Each of the 8 crystals of space group P2_1/m that contain silicon in this table has its formation energy, lattice parameter b and lattice parameter c given, calculated with WC in SIESTA.

\begin{tabular}{lrrr}
\hline
crystal & formation energy (eV/atom) & b (Å) & c (Å) \\
\hline
ZrHfSi2 & -0.9582 & 3.773 & 6.90 \\
ZrTiSi2 & -0.8989 & 3.704 & 6.76 \\
ZrTaSi2 & -0.7262 & 3.770 & 6.67 \\
ZrVSi2 & -0.6411 & 3.694 & 6.56 \\
TiNbSi4 & -0.5622 & 3.580 & 7.05 \\
TiPdSi2 & -0.5383 & 3.519 & 6.91 \\
NiPdSi2 & -0.5324 & 3.397 & 7.98 \\
TiTaSi4 & -0.4990 & 3.578 & 7.04 \\
\hline
\end{tabular}

Crystals with a larger lattice parameter b mostly have a lower formation energy. ZrTiSi2 and ZrTaSi2 are one counterexample. The lattice parameter b of ZrTaSi2 (3.770 Å) is larger than that of ZrTiSi2 (3.704 Å), but the formation energy of ZrTaSi2 (−0.7262 eV/atom) is higher than that of ZrTiSi2 (−0.8989 eV/atom). Of the crystals here, 4 contain zirconium. The lattice parameter b averages 3.735 Å among them and 3.518 Å among the rest. The lattice parameter b of ZrHfSi2 is 3.773 Å, that of ZrTaSi2 3.770 Å, close to each other. Yet the formation energy is −0.9582 eV/atom for ZrHfSi2 and −0.7262 eV/atom for ZrTaSi2. The lattice parameter b ranges from 3.397 Å for NiPdSi2 up to 3.773 Å for ZrHfSi2.